For 13 point defects in crystals that contain zinc, the outward shift of the neighbours, maximum shift of a host atom and defect formation energy given below were obtained from MACE-MPA-0 calculations performed in MACE 0.3.16.

```
crystal     crystal structure                                                defect  mean outward shift of neighbours (Å)  max. shift of a host atom (Å)  defect formation energy (eV)
MgZn5O6                  P3m1            Zn vacancy (site 3 of 5), cell of 35 atoms                                 0.240                            0.5                           4.4
ZnCdO2                   P3m1     Cd-on-Zn antisite (site 2 of 2), cell of 32 atoms                                 0.160                            0.2                           0.8
Zn4SiGeO8                 I-4                          Zn vacancy, cell of 27 atoms                                 0.087                            0.2                           5.7
LiZn3                P6_3/mmc                   Zn-on-Li antisite, cell of 24 atoms                                 0.023                            0.0                          -0.1
Zn5SeS4                   R3m            Zn vacancy (site 5 of 5), cell of 29 atoms                                 0.013                            0.1                           3.6
Mg3Zn5O8                   Pm     Mg-on-Zn antisite (site 2 of 5), cell of 32 atoms                                -0.019                            0.0                          -2.4
Mg3Zn2CdO6                 Cm     Mg-on-Zn antisite (site 2 of 2), cell of 36 atoms                                -0.019                            0.0                          -2.4
MgZn3TeS3                P3m1                          Mg vacancy, cell of 31 atoms                                -0.044                            0.1                           4.3
MgZnAg6                P4/mmm  Ag vacancy (next to 8 Ag and 4 Zn), cell of 31 atoms                                -0.052                            0.1                           0.6
MgZn                 P6_3/mmc     Zn-on-Mg antisite (6-fold site), cell of 36 atoms                                -0.065                            0.1                          -0.4
MgZn2O3                Cmc2_1   O vacancy (next to 3 Mg and 1 Zn), cell of 23 atoms                                -0.099                            0.3                           6.0
Zn3CdO4                  P3m1             O vacancy (site 1 of 4), cell of 31 atoms                                -0.148                            0.5                           3.9
Zn4CdO5                   R3m             O vacancy (site 2 of 5), cell of 29 atoms                                -0.177                            0.5                           3.9
```

A larger maximum shift of a host atom generally goes with a higher defect formation energy in this set. The tendency does not hold for the O vacancy in Zn3CdO4 relative to the Zn vacancy in Zn4SiGeO8: with 0.5 Å against 0.2 Å, the O vacancy in Zn3CdO4 has the larger maximum shift of a host atom, but its defect formation energy of 3.9 eV is lower than that of the Zn vacancy in Zn4SiGeO8, 5.7 eV. The Cd-on-Zn antisite in ZnCdO2 and the Mg vacancy in MgZn3TeS3 do not follow the tendency either. The maximum shift of a host atom of the Cd-on-Zn antisite in ZnCdO2 (0.2 Å) is larger than that of the Mg vacancy in MgZn3TeS3 (0.1 Å), and the defect formation energy of the Cd-on-Zn antisite in ZnCdO2 (0.8 eV) is nevertheless lower than that of the Mg vacancy in MgZn3TeS3 (4.3 eV). The energies given are for neutral defects, where atoms are exchanged with the pure elements.